Let me start with what is in the table: 6 single layers and their effective hole mass and minimum direct gap, each value from a GPAW 26.7.0 calculation with PBEsol+D3. One thing to keep in mind is that the structures were relaxed beforehand with a different method, r2SCAN+D3(BJ).

<table>
<tr><th>crystal</th><th>hole mass (mₑ)</th><th>minimum direct gap (eV)</th></tr>
<tr><td>ZnPS3</td><td>0.5</td><td>2.55</td></tr>
<tr><td>Sn3Se5S</td><td>0.4</td><td>0.83</td></tr>
<tr><td>BiTeI</td><td>0.8</td><td>1.93</td></tr>
<tr><td>MgCl2</td><td>1.2</td><td>6.33</td></tr>
<tr><td>BiSbTeSe2</td><td>0.5</td><td>1.14</td></tr>
<tr><td>Sn2SeS3</td><td>0.4</td><td>1.22</td></tr>
</table>

Nothing in the table has a minimum direct gap above that of MgCl2, 6.33 eV, or below that of Sn3Se5S, 0.83 eV. Most of the time, the crystal with the larger effective hole mass is also the one with the larger minimum direct gap. Not every pair fits. With 0.8 mₑ, BiTeI has a larger effective hole mass than ZnPS3 (0.5 mₑ), and still its minimum direct gap of 1.93 eV is smaller than that of ZnPS3, 2.55 eV. The 3 crystals that contain selenium have a mean minimum direct gap of 1.06 eV, and the rest a mean of 3.60 eV.